# Maximum atomic spin moments of crystals of space group I4/mmm

Here we have 19 crystals of space group I4/mmm, and the table gives their maximum atomic spin moments as we calculate them with LDA in FLEUR MaX-R8.1. We take the crystal structures as relaxed beforehand with PBEsol, and compute everything here on top of them. One column is not a calculated result: the mean atomic mass, which we read off the formula.

```
crystal	mean atomic mass (u)	max. spin moment of an atom (μB)
Ce3Hg	155.24	0.0
Zn2CuO3	40.38	0.0
Hf2Ru3N5	73.02	0.2
LaCo2P2	63.74	0.3
Ce2CuO4	58.25	0.6
CeAu2Si2	118.05	0.6
VCo3	56.94	0.6
MnCoNi4Pt2Mo8	94.15	0.6
AlFe2Mo	58.66	0.7
HfTiTa2O8	59.69	0.8
AlCo2Pt	84.98	1.2
FeN	34.93	1.8
NdZn2Si2	66.23	3.3
Mn4Pt5	132.79	3.3
SmMn2Si2	63.28	5.4
TbNi2B2C	51.66	5.8
EuRh2Si2	82.79	6.6
EuRh2As2	101.52	6.6
GdRu2Ge2	100.93	6.9
```

In this table, mean atomic mass and maximum atomic spin moment don't track each other in any clear way.